Here we look at 14 crystals of space group P4/mmm that contain silver. Their formation energy, mean nearest-neighbour distance and density were calculated with PBE in VASP and are given in the table.

| crystal | formation energy (eV/atom) | mean nearest-neighbour distance (Å) | density (g/cm³) |
|---|---|---|---|
| Hf2InAgO6 | -2.17 | 2.1911 | 8.29 |
| LiAgCl2 | -1.11 | 2.7328 | 3.77 |
| Cs2AlAgI6 | -0.99 | 3.0838 | 4.64 |
| InAgO2 | -0.53 | 2.2152 | 4.38 |
| TlAgI2 | -0.33 | 3.4591 | 7.05 |
| MgZnAg6 | -0.10 | 2.8897 | 8.74 |
| InAg2Au | -0.09 | 2.9275 | 11.52 |
| ZnAlAg6 | -0.04 | 2.8885 | 8.98 |
| ZnInAg6 | -0.03 | 2.8957 | 9.52 |
| TiAg3 | 0.04 | 2.8773 | 8.80 |
| InCu2Ag | 0.05 | 2.7650 | 9.11 |
| AgRh3 | 0.13 | 2.6837 | 11.60 |
| Mn2ZnAg | 0.20 | 2.7033 | 7.79 |
| Co2AgIr | 0.37 | 2.6543 | 12.72 |

On the whole, the formation energy goes up with the density: where the density is higher, the formation energy tends to be higher too. Not every pair fits. InAg2Au has a density of 11.52 g/cm³ and Mn2ZnAg one of 7.79 g/cm³, so the density of InAg2Au is higher, but the formation energy of InAg2Au is lower: -0.09 eV/atom, compared with 0.20 eV/atom for Mn2ZnAg. We find a further case in Hf2InAgO6 and InAgO2. With 8.29 g/cm³, the density of Hf2InAgO6 is higher than the 4.38 g/cm³ of InAgO2, yet the formation energy of Hf2InAgO6, -2.17 eV/atom, is lower than that of InAgO2, -0.53 eV/atom. The formation energy spans from -2.17 eV/atom for Hf2InAgO6 to 0.37 eV/atom for Co2AgIr.